## Point defects in crystals that contain indium: distance to the site's neighbours and change in volume per atom from calculation

Using VASP at the PBE level, the distance to the site's neighbours and change in volume per atom were worked out for 6 point defects in crystals that contain indium, as the table shows.

```
crystal,crystal structure,defect,mean distance to neighbours (Å),change in volume (%)
AlInS3,R-3,"Hg-doped, cell of 30 atoms",2.6650,2.66
In2AsP,Cm,"Pb-doped, cell of 24 atoms",2.7605,1.85
AlIn5N6,P3m1,"Sn-doped, cell of 36 atoms",2.1048,0.29
Ga5InN6,P3m1,6.67% Si,1.8056,-0.29
YInN2,P4/mmm,"Mg-doped, cell of 32 atoms",2.4045,-0.75
Ga5In3N8,P3m1,11.1% Zn,2.0292,-1.38
```

No crystal in the table exceeded the distance to the site's neighbours of Pb-doped In2AsP, which came to 2.7605 Å, and none fell below the 1.8056 Å of Ga5InN6 with 6.67% Si. Crystals with a larger distance to the site's neighbours mostly had a larger change in volume per atom as well. A counterexample came from Pb-doped In2AsP and Hg-doped AlInS3: with 2.7605 Å the distance to the site's neighbours of Pb-doped In2AsP was larger than the 2.6650 Å of Hg-doped AlInS3, but its change in volume per atom of 1.85 % was smaller than 2.66 %.